Listed here are 11 crystals of two elements together with their band gap, density of states near the Fermi level, Fermi velocity and maximum zone-centre phonon frequency without LO shift, which were obtained from PBE+D3(BJ) calculations in the unnamed code.

<table>
<tr><th>crystal</th><th>band gap (eV)</th><th>DOS within 0.2 eV of the Fermi level (states/eV per atom)</th><th>mean Fermi velocity (×10⁵ m/s)</th><th>max. phonon at Γ, no LO shift (cm⁻¹)</th></tr>
<tr><td>RhRu3 (Cu3Au type)</td><td>0.000</td><td>0.967</td><td>6.200</td><td>186</td></tr>
<tr><td>IrRu3 (Cu3Au type)</td><td>0.000</td><td>0.929</td><td>6.612</td><td>165</td></tr>
<tr><td>NbS2 (CdI2 type)</td><td>0.000</td><td>0.548</td><td>4.778</td><td>406</td></tr>
<tr><td>PtPb2 (P-3m1)</td><td>0.000</td><td>0.457</td><td>9.677</td><td>116</td></tr>
<tr><td>VS2 (CdI2 type)</td><td>0.000</td><td>0.685</td><td>3.406</td><td>448</td></tr>
<tr><td>TaS2 (CdI2 type)</td><td>0.000</td><td>0.474</td><td>5.484</td><td>376</td></tr>
<tr><td>AgRu3 (Cu3Au type)</td><td>0.000</td><td>1.385</td><td>3.582</td><td>229</td></tr>
<tr><td>PdBi2 (I4/mmm)</td><td>0.000</td><td>0.395</td><td>9.041</td><td>108</td></tr>
<tr><td>NbO2 (CdI2 type)</td><td>0.000</td><td>0.934</td><td>2.357</td><td>564</td></tr>
<tr><td>CuS (P4/nmm)</td><td>0.000</td><td>0.876</td><td>3.503</td><td>305</td></tr>
<tr><td>TiS2 (CdI2 type)</td><td>0.000</td><td>0.176</td><td>3.320</td><td>381</td></tr>
</table>

There is a general tendency for the maximum zone-centre phonon frequency without LO shift to be lower where the Fermi velocity is higher. This does not hold for NbS2 compared with CuS. With a higher Fermi velocity, 4.778 ×10⁵ m/s versus 3.503 ×10⁵ m/s, NbS2 nonetheless has a higher maximum zone-centre phonon frequency without LO shift, 406 cm⁻¹ versus 305 cm⁻¹. Another exception concerns TaS2 and AgRu3: TaS2 has the higher Fermi velocity of the two (5.484 ×10⁵ m/s versus 3.582 ×10⁵ m/s), yet its maximum zone-centre phonon frequency without LO shift (376 cm⁻¹) is higher than that of AgRu3 (229 cm⁻¹).